### Density and band gap of crystals of space group P-1 that contain oxygen: calculated values

The following table covers 7 crystals of space group P-1 that contain oxygen. The density and band gap given there were calculated in the unnamed plane-wave code with r2SCAN.

```
crystal    density (g/cm³)  band gap (eV)
NaNbH3O               3.23          0.000
Ba2LaRuO6             6.46          0.984
MgMnW2O8              7.12          1.704
Ta2NbWO8              9.17          0.000
Al2SiO5               3.67          6.629
ZrHf3O8               9.37          5.013
NbAsO4                4.65          2.610
```

The mean band gap is 0.870 eV for the 3 crystals that contain niobium, against 3.583 eV for the rest. As far as this table shows, the density gives no clear indication of the band gap.